## Films that contain tungsten: surface energy, work function and mean nearest-neighbour distance

Surface energy, work function and mean nearest-neighbour distance were calculated for 10 films that contain tungsten with r2SCAN in the unnamed code and are collected below.

<table>
<tr><th>crystal</th><th>crystal structure</th><th>film</th><th>surface energy (J/m²)</th><th>work function (eV)</th><th>mean nearest-neighbour distance (Å)</th></tr>
<tr><td>WN(10-10)</td><td>wurtzite</td><td>9.9 Å</td><td>1.2</td><td>4.867</td><td>1.9804</td></tr>
<tr><td>VWN2(100)</td><td>Imm2</td><td>5.6 Å</td><td>2.9</td><td>4.582</td><td>2.0159</td></tr>
<tr><td>TaW2Si6(100)</td><td>C2/m</td><td>4.0 Å</td><td>2.2</td><td>4.675</td><td>2.4179</td></tr>
<tr><td>W2SiGe(11-20)</td><td>P-6m2</td><td>9.4 Å</td><td>2.3</td><td>4.585</td><td>2.4999</td></tr>
<tr><td>WMo5(100)</td><td>P2/m</td><td>5.4 Å</td><td>3.4</td><td>3.978</td><td>2.5178</td></tr>
<tr><td>W3MoSi8(010)</td><td>Cmmm</td><td>11.8 Å</td><td>2.6</td><td>4.567</td><td>2.5431</td></tr>
<tr><td>WMo(010)</td><td>Cmmm</td><td>4.5 Å</td><td>3.1</td><td>4.567</td><td>2.5859</td></tr>
<tr><td>VW3(010)</td><td>Cmmm</td><td>8.9 Å</td><td>3.4</td><td>4.841</td><td>2.6441</td></tr>
<tr><td>Ir3W(10-10)</td><td>P6_3/mmc</td><td>19.0 Å</td><td>3.2</td><td>5.076</td><td>2.6880</td></tr>
<tr><td>TaW(010)</td><td>Cmmm</td><td>6.9 Å</td><td>3.0</td><td>4.917</td><td>2.7449</td></tr>
</table>

Of all entries, TaW(010) has the largest mean nearest-neighbour distance and WN(10-10) the smallest (2.7449 Å and 1.9804 Å). In most rows a higher surface energy goes with a larger mean nearest-neighbour distance.

Counterexample: surface energy of WMo5(100) is higher than that of TaW(010) (3.4 J/m², 3.0 J/m²), yet the mean nearest-neighbour distance of WMo5(100) is smaller (2.5178 Å, 2.7449 Å). VWN2(100) and W2SiGe(11-20) also go against the trend: VWN2(100) has the higher surface energy (2.9 J/m² vs. 2.3 J/m²), but its mean nearest-neighbour distance is smaller (2.0159 Å vs. 2.4999 Å).